Computed minimum direct gap and effective electron mass of crystals of space group R-3m

This table gives the minimum direct gap and effective electron mass of 15 crystals of space group R-3m. Every value was computed with r2SCAN using VASP.

| crystal | minimum direct gap (eV) | electron mass (mₑ) |
|---|---|---|
| NaRhO2 | 1.831 | 0.90 |
| HfSiO4 | 2.203 | 0.87 |
| Li4ZnP2 | 2.151 | 0.67 |
| NaHF2 | 7.990 | 0.62 |
| LuTlO2 | 1.675 | 0.56 |
| NaAs3 | 0.440 | 0.45 |
| Cs2ClF | 5.632 | 0.42 |
| K2BrCl | 5.215 | 0.42 |
| SrMgTe2 | 2.723 | 0.38 |
| B6P | 2.751 | 0.36 |
| Li6BiSb | 1.650 | 0.35 |
| B6As | 2.966 | 0.33 |
| K4ZnAs2 | 1.185 | 0.26 |
| B6Sb | 2.621 | 0.21 |
| Mg3Hg2O5 | 0.954 | 0.21 |

Between minimum direct gap and effective electron mass, the table shows no evident link. Of the entries, 3 contain sodium. Their mean effective electron mass is 0.66 mₑ, against 0.42 mₑ for the remainder.